The table contains 9 films with (0001) faces. For each crystal it shows the band gap and ionisation energy, calculated with PBE in GPAW. All structures had first been relaxed with LDA. The properties were then calculated with another method.

| crystal | crystal structure | film | band gap (eV) | ionisation energy (eV) |
|---|---|---|---|---|
| LiNbO3(0001) | – | 9 Å, Li at the surface | 4.077 | 6.65 |
| NaLiNb2O6(0001) | – | 9 Å, Na at the surface | 4.075 | 4.81 |
| LiNb2HO6(0001) | – | 9 Å, H at the surface | 3.445 | 7.86 |
| KLiNb2O6(0001) | – | 9 Å, K at the surface | 2.802 | 3.31 |
| GeO2(0001) | P3_121 | 5.6 Å | 2.277 | 7.98 |
| Si3N4(0001) | – | 7 Å, N at the surface | 1.919 | 5.71 |
| GaP(0001) | R-3m | 6.3 Å | 1.664 | 4.62 |
| Si15As2N18(0001) | – | 7 Å, As at the surface | 1.223 | 5.32 |
| Te(0001) | P3_121 | 6.0 Å | 0.514 | 5.30 |

In this table, the ionisation energy and the band gap show no clear relation. The ionisation energy is highest for GeO2(0001), at 7.98 eV, and lowest for KLiNb2O6(0001), at 3.31 eV.